### Films with (010) faces, ionisation energy, band gap and electron affinity

I calculated the ionisation energy, band gap and electron affinity of 12 films with (010) faces with HSE06, using VASP, and collected the results in the table below. All structures come from an earlier relaxation with PBE, and I used them as they were.

```
crystal          crystal structure                   film  ionisation energy (eV)  band gap (eV)  electron affinity (eV)
HfTiO4(010)                 P2_1/m                  5.5 Å                     8.5           5.30                     3.2
SiO2(010)                        –  9 Å, O at the surface                     7.7           3.23                     4.5
Mg2ZnCdO4(010)                  Cm                  8.4 Å                     6.7           3.07                     3.6
ScAlGaN3(010)                 Imm2                  6.6 Å                     5.1           3.04                     2.1
SiGeN2O(010)                    Cm                  7.5 Å                     7.4           2.90                     4.5
TaVO5(010)                  P2_1/m                  9.4 Å                     7.5           2.64                     4.9
Al2CO(010)                    Ima2                  7.8 Å                     4.8           1.50                     3.3
CuSbSe2(010)                  Pnma                 10.1 Å                     5.6           1.16                     4.4
Ga3SbP2(010)                  Imm2                 12.2 Å                     4.9           1.14                     3.8
Ge2SnTe3(010)                   Cm                  6.5 Å                     5.1           0.93                     4.2
GaIn2Sb2As(010)               Imm2                  6.7 Å                     5.0           0.58                     4.4
SiGe2C3(010)                    Cm                  9.6 Å                     4.9           0.49                     4.5
```

I see a tendency for crystals with a higher ionisation energy to have a larger band gap too, with some exceptions. Against this tendency, the band gap of Ge2SnTe3(010) (0.93 eV) is smaller than that of Al2CO(010) (1.50 eV), although Ge2SnTe3(010) has a higher ionisation energy (5.1 eV against 4.8 eV). I split the table into the 6 crystals that contain oxygen and the others. The mean band gap is 3.11 eV for the first group and 1.22 eV for the second. I find the largest band gap for HfTiO4(010) (5.30 eV) and the smallest band gap for SiGe2C3(010) (0.49 eV).